### Table of lattice parameter a and density for crystals of space group Pm-3 that contain platinum

This entry lists 6 crystals of space group Pm-3 that contain platinum together with their lattice parameter a and density, which I obtained from r2SCAN calculations in VASP. Mean atomic masses follow from the formulas and are given here only for comparison.

| crystal | a (Å) | mean atomic mass (u) | density (g/cm³) |
|---|---|---|---|
| Ta6GaPt | 5.17 | 168.8 | 16.23 |
| AlPtW6 | 4.97 | 165.6 | 17.92 |
| Nb6AuPt | 5.19 | 118.7 | 11.27 |
| Nb6InPt | 5.23 | 108.4 | 10.06 |
| Nb6GaPt | 5.17 | 102.8 | 9.91 |
| AlPtMo6 | 4.97 | 99.7 | 10.78 |

AlPtW6 has the highest density in the table, 17.92 g/cm³, and Nb6GaPt the lowest, 9.91 g/cm³. As a rule, a higher mean atomic mass goes with a higher density in this table. Ta6GaPt does not fit this: its mean atomic mass is higher than that of AlPtW6 (168.8 u against 165.6 u), yet its density is lower (16.23 g/cm³ against 17.92 g/cm³). The lower density of Ta6GaPt compared with AlPtW6 is explained by the room its atoms take up, 17.27 Å³ per atom against 15.35 Å³. That more than makes up for their greater mass. Averaged over the 3 crystals that contain niobium, the density is 10.41 g/cm³. For the rest it is 14.98 g/cm³.